Films that contain silicon: band gap, electron affinity and ionisation energy

For 14 films that contain silicon, the table gives the band gap, electron affinity and ionisation energy as calculated with PBE+D3(BJ) using GPAW. The geometries used here had been relaxed with PBE.

```
crystal             crystal structure                    film  band gap (eV)  electron affinity (eV)  ionisation energy (eV)
SnSiO4(010)                      Cmmm                   6.5 Å           1.53                   5.855                   7.383
SiO2(001)                      rutile                   4.0 Å           2.00                   5.006                   7.005
Cd2Si2As3P(11-20)                   –   8 Å, P at the surface           0.40                   4.585                   4.989
CdSiAs2(11-20)                      –  8 Å, As at the surface           0.35                   4.519                   4.874
Cd2Si2SbAs3(11-20)                  –  8 Å, Sb at the surface           0.26                   4.424                   4.683
ZnSiN2(11-20)                    R-3m                   7.1 Å           0.18                   4.405                   4.582
SiS2(110)                       I-42d                   8.0 Å           2.36                   4.404                   6.760
SiGeO4(110)                    C222_1                   5.1 Å           4.22                   4.186                   8.407
SiPb(11-20)                  wurtzite                   4.4 Å           0.50                   4.179                   4.678
Cd2Si2BiAs3(11-20)                  –  8 Å, Bi at the surface           0.24                   4.164                   4.409
SiGeN2O(010)                       Cc                  11.4 Å           2.38                   4.030                   6.413
Si2SO3(0001)                        –   7 Å, S at the surface           2.94                   3.884                   6.820
Si2SeO3(0001)                       –  7 Å, Se at the surface           2.48                   3.608                   6.092
SiC(110)                  zinc blende        13.9 Å, H-capped           1.67                   3.389                   5.062
```

Crystals with a larger band gap tend to have a higher ionisation energy, though not in every case. One exception is Si2SeO3(0001). It has a larger band gap than SnSiO4(010), 2.48 eV against 1.53 eV, but a lower ionisation energy, 6.092 eV against 7.383 eV.

Averaged over the 6 crystals that contain oxygen, the ionisation energy is 7.020 eV, against 5.005 eV for the rest. Of the crystals listed, SiGeO4(110) has the highest ionisation energy, at 8.407 eV, and Cd2Si2BiAs3(11-20) the lowest, at 4.409 eV.